Sheets that contain molybdenum: electron affinity and band gap

The following data cover 6 sheets that contain molybdenum. Their electron affinity and band gap were calculated with HSE06@PBE, using GPAW. The geometries were taken from an earlier relaxation with PBE.

| crystal | electron affinity (eV) | band gap (eV) |
|---|---|---|
| MoO3 | 6.098 | 3.5 |
| MoO2 | 5.319 | 1.7 |
| MoS3 | 4.896 | 2.2 |
| Hg2MoO4 | 4.136 | 3.5 |
| ReMoS4 | 4.107 | 1.0 |
| WMo2S6 | 3.775 | 2.3 |

The mean band gap is 1.8 eV for the 3 crystals that contain sulfur and 2.9 eV for the remainder. Judged from this table, band gap and electron affinity are not related in any obvious manner.